## Fermi velocity and lattice parameter a of crystals of the Cu3Au type

This entry collects 14 crystals of the Cu3Au type. For each one I list the Fermi velocity and lattice parameter a, calculated in GPAW at the PBEsol level.

```
crystal  mean Fermi velocity (×10⁵ m/s)  a (Å)
ZrAl3                             7.169   4.07
YAl3                              7.774   4.22
Ag3Au                            10.742   4.06
VRh3                              4.776   3.77
CuAg3                             9.632   3.95
Sc3Sn                             1.933   4.44
Sc3Al                             2.360   4.37
CrRh3                             4.919   3.75
HfAg3                             3.276   4.16
ZnAg3                            12.212   4.00
V3Cu                              2.394   3.71
V3Ag                              2.396   3.83
LiPd3                             3.238   3.82
NbRu3                             4.969   3.85
```

I get the smallest lattice parameter a for V3Cu (3.71 Å) and the largest lattice parameter a for Sc3Sn (4.44 Å). I checked whether the Fermi velocity tracks the lattice parameter a, and in this set it does not in any clear way.